**Table of densities for crystals that contain iridium**

For 13 crystals that contain iridium, the densities were calculated with SCAN, using VASP, and the results are collected in the table. The mean atomic mass in the table is not a calculated result but follows directly from the formula.

| crystal | structure | density (g/cm³) | mean atomic mass (u) |
|---|---|---|---|
| Ni2IrSi6 | P-3m1 | 6.450 | 53.12 |
| TiAl5Ir | P4/mmm | 5.571 | 53.57 |
| LiAl2Ir | Heusler | 7.904 | 63.28 |
| Ga3Ir | P4_2/mnm | 9.754 | 100.35 |
| YIr2Si2 | I4/mmm | 10.985 | 105.90 |
| IrSe2 | rutile | 9.570 | 116.72 |
| PdIrGe | P4/nmm | 13.400 | 123.76 |
| LuIr3B2 | P6/mmm | 16.817 | 128.88 |
| PtIrWMo | Pmm2 | 19.085 | 166.77 |
| NbIr3 | Cu3Au type | 19.421 | 167.39 |
| TaNbIr6 | Fm-3m | 20.645 | 178.40 |
| CeIr3 | R-3m | 17.420 | 179.19 |
| PtIr | R-3m | 22.678 | 193.65 |

In most pairs of crystals, the one with the higher mean atomic mass also has the higher density. CeIr3 and NbIr3 go against this tendency: CeIr3 has the higher mean atomic mass (179.19 u against 167.39 u), yet its density is lower, 17.420 g/cm³ against 19.421 g/cm³. Comparing CeIr3 with NbIr3, the mean atomic mass is larger for CeIr3, but the volume per atom is larger as well, 17.08 Å³ against 14.31 Å³. This is why CeIr3 is the less dense crystal.